# Computed mean nearest-neighbour distance and maximum atomic spin moment, crystals of three elements

The table lists the mean nearest-neighbour distance and maximum atomic spin moment of 11 crystals of three elements, calculated with PBE in VASP 6.6.1.

| crystal | mean nearest-neighbour distance (Å) | max. spin moment of an atom (μB) |
|---|---|---|
| Gd2Sn2O7 (Fd-3m) | 2.1416 | 6.776 |
| Fe4Co3Pt (Cmmm) | 2.4757 | 2.816 |
| NiAg2Pt (P3m1) | 2.6819 | 0.695 |
| Co5Cu2Ag (Pm) | 2.4851 | 1.715 |
| TaCrN2 (P-3m1) | 2.1163 | 1.327 |
| Na2MnO3 (C2/m) | 2.0565 | 2.801 |
| MnInNi2 (Pm-3m) | 2.5408 | 3.483 |
| Pr2CuO4 (I4/mmm) | 2.1892 | 1.714 |
| FeSO4 (Cmcm) | 1.5770 | 3.614 |
| CoCu2Ag (P6/mmm) | 2.5209 | 1.705 |
| MnZn2Te3 (Imm2) | 2.6882 | 4.233 |

Compared crystal by crystal, maximum atomic spin moment and mean nearest-neighbour distance follow no recognizable pattern.